**The band gap, density and volume per atom of crystals that contain zinc**

The entries of the following table give the band gap, density and volume per atom of 14 crystals that contain zinc, as computed with PBEsol+U in Quantum ESPRESSO. The mean atomic mass listed in the table is obtained from the formula, not from the calculations.

| crystal | band gap (eV) | density (g/cm³) | volume per atom (Å³) | mean atomic mass (u) |
|---|---|---|---|---|
| ZnHg3Se4 (Amm2) | 0.000 | 7.49 | 27.235 | 123 |
| SrLaTaZnO6 (F-43m) | 3.119 | 7.46 | 12.654 | 57 |
| ZnHg3Te4 (Amm2) | 0.000 | 7.39 | 33.079 | 147 |
| ZnO (rock salt) | 1.200 | 6.93 | 9.745 | 41 |
| ZnHgSe2 (P3m1) | 0.000 | 6.87 | 25.625 | 106 |
| ZnCdO2 (Cmmm) | 0.237 | 5.96 | 14.602 | 52 |
| MgZn2O3 (P-3m1) | 2.225 | 5.84 | 9.615 | 34 |
| ZnCd3Te4 (P-43m) | 0.756 | 5.79 | 32.720 | 114 |
| MgZnO2 (P4/mmm) | 1.888 | 5.28 | 9.571 | 30 |
| MgZn3O4 (Pmm2) | 1.510 | 4.97 | 11.869 | 36 |
| MgZn3Se4 (P-4m2) | 1.542 | 4.78 | 23.310 | 67 |
| MgZnO2 (P3m1) | 2.139 | 4.25 | 11.884 | 30 |
| MgZnO2 (P-4m2) | 2.201 | 4.24 | 11.913 | 30 |
| MgZnO2 (Pmm2) | 1.943 | 4.24 | 11.928 | 30 |

On the whole, the density follows the mean atomic mass, with crystals of higher mean atomic mass mostly showing a higher density. Comparing ZnCd3Te4 with ZnO shows a departure from the tendency: ZnCd3Te4 has the higher mean atomic mass (114 u versus 41 u) but the lower density (5.79 g/cm³ versus 6.93 g/cm³). Although the atoms of ZnCd3Te4 are heavier than those of ZnO, ZnCd3Te4 is the less dense of the two. This is because its volume per atom is larger, 32.720 Å³ compared with 9.745 Å³, and density is mean atomic mass divided by volume per atom. Separating the table into the 7 crystals that contain magnesium and the rest gives mean values of the density of 4.80 g/cm³ and 6.84 g/cm³ respectively.